## Calculated basal-plane thermal expansion coefficient at 300 K, Poisson's ratio, volume per atom and longitudinal speed of sound of crystals that contain lithium

Below are the basal-plane thermal expansion coefficient at 300 K, Poisson's ratio, volume per atom and longitudinal speed of sound of 10 crystals that contain lithium. All values come from calculations with PET-OMAD-S in UPET 0.3.1.

```
crystal	structure	basal-plane thermal expansion coefficient at 300 K (×10⁻⁶/K)	Poisson's ratio	volume per atom (Å³)	longitudinal speed of sound (km/s)
LiSbTe2	R-3m	37.5	0.21	27.3	3.20
RbLiSe	P4/nmm	35.7	0.24	25.8	3.39
LiMg	WC type	23.5	0.29	20.9	5.69
NaLi5Sb2	P3m1	23.5	0.20	20.8	4.16
BaLiAs	P6_3/mmc	19.9	0.21	26.5	3.94
LiTaO3	R3c	19.7	0.22	10.5	5.75
LiNbO3	R-3	11.3	0.31	11.0	5.47
LiNbO2	P6_3/mmc	8.4	0.22	9.4	7.12
LiTaO3	P6_322	7.5	0.22	9.8	6.65
LiNbS2	P6_3/mmc	7.4	0.23	15.4	5.85
```

Taken over the whole table, a lower longitudinal speed of sound is mostly found together with a larger basal-plane thermal expansion coefficient at 300 K. The tendency does not hold for LiNbO2 and LiNbS2. Of the two, LiNbO2 has the larger basal-plane thermal expansion coefficient at 300 K (8.4 ×10⁻⁶/K against 7.4 ×10⁻⁶/K), while its longitudinal speed of sound is higher: 7.12 km/s against 5.85 km/s. At 37.5 ×10⁻⁶/K, the basal-plane thermal expansion coefficient at 300 K of LiSbTe2 is the largest in the set. That of LiNbS2, 7.4 ×10⁻⁶/K, is the smallest.